**Band gap and volume per atom in crystals of space group C2/m that contain oxygen**

Here we compare band gap and volume per atom for 12 crystals of space group C2/m that contain oxygen. The values come from calculations with PBEsol, run in CP2K 2026.2. One column is different. The mean atomic mass comes from the formula, not from the calculations.

| crystal | band gap (eV) | mean atomic mass (u) | volume per atom (Å³) |
|---|---|---|---|
| Bi4AsBrO4 | 0.000 | 105 | 19.56 |
| TaNb3O8 | 0.000 | 49 | 11.73 |
| HfTi2WO8 | 0.000 | 49 | 11.07 |
| In3Ag5O4 | 0.000 | 79 | 18.69 |
| AlWO4 | 1.111 | 46 | 9.93 |
| Sr2TiSnO6 | 2.812 | 44 | 12.73 |
| NbAlO4 | 3.499 | 31 | 11.88 |
| Sr2ZrSnO6 | 3.708 | 48 | 13.76 |
| LaLuO3 | 3.725 | 72 | 14.55 |
| LaYO3 | 3.869 | 55 | 14.90 |
| Sr2HfSnO6 | 3.872 | 57 | 13.50 |
| ZrHfO4 | 4.115 | 56 | 14.03 |

Crystals with a larger volume per atom mostly have a higher mean atomic mass as well. The trend is not strict. One exception is Sr2TiSnO6 compared with HfTi2WO8. The volume per atom of Sr2TiSnO6 is larger (12.73 Å³ against 11.07 Å³). Its mean atomic mass, 44 u, is still lower than the 49 u of HfTi2WO8.